Nitrogen-doped crystals that contain carbon: change in volume per atom and distance to the site's neighbours

Below are the change in volume per atom and distance to the site's neighbours of 6 nitrogen-doped crystals that contain carbon. All values were calculated with r2SCAN+D3(BJ) in the unnamed plane-wave code.

| crystal | crystal structure | defect | change in volume (%) | mean distance to neighbours (Å) |
|---|---|---|---|---|
| Y2CS | R-3m | N-doped, cell of 28 atoms | -1.192 | 2.513 |
| Hf2TiC3 | I4/mmm | N-doped, cell of 30 atoms | -0.427 | 2.275 |
| SnC | P6_3mc | N-doped, cell of 36 atoms | 0.114 | 2.197 |
| HfSiC2 | P3m1 | N-doped, cell of 36 atoms | -0.362 | 2.068 |
| C | P6_3/mmc | N-doped, cell of 72 atoms | 0.220 | 1.591 |
| ThB2C | R-3m | N-doped, cell of 24 atoms | -1.262 | 1.461 |

For these crystals, knowing the change in volume per atom says little about the distance to the site's neighbours. Among these crystals, the distance to the site's neighbours is largest for N-doped Y2CS (2.513 Å) and smallest for N-doped ThB2C (1.461 Å).